**Results: density of states near the Fermi level and maximum atomic spin moment for crystals of space group Pm**

I used FLEUR MaX-R8.1 with WC to calculate the density of states near the Fermi level and maximum atomic spin moment of the 8 crystals of space group Pm in this table. Structure relaxation was done earlier, with PBEsol.

| crystal | DOS within 0.2 eV of the Fermi level (states/eV per atom) | max. spin moment of an atom (μB) |
|---|---|---|
| NiPt2RuSi4 | 0.354 | 0.191 |
| Cr2BiSb3 | 0.594 | 2.077 |
| V2CoPtSi4 | 0.497 | 0.220 |
| Fe3Pt5 | 0.915 | 2.951 |
| Fe2CoNiB4 | 0.493 | 0.677 |
| Fe3Co5 | 0.768 | 2.623 |
| Fe2CoPtB4 | 0.514 | 1.037 |
| CoPd4PtSi3 | 0.454 | 0.844 |

- Of all entries, Fe3Pt5 comes out with the largest maximum atomic spin moment (2.951 μB). The smallest maximum atomic spin moment is that of NiPt2RuSi4, at 0.191 μB.
- Sorting by density of states near the Fermi level roughly sorts by maximum atomic spin moment too, since higher densities of states near the Fermi level tend to come with larger maximum atomic spin moments.
- V2CoPtSi4 and CoPd4PtSi3 go against this. V2CoPtSi4 has the higher density of states near the Fermi level of the two, 0.497 states/eV per atom compared with 0.454 states/eV per atom, but its maximum atomic spin moment, 0.220 μB, is smaller than the 0.844 μB of CoPd4PtSi3.
- Taking only the 3 crystals that contain silicon, I get a mean maximum atomic spin moment of 0.418 μB, against 1.873 μB for all other entries.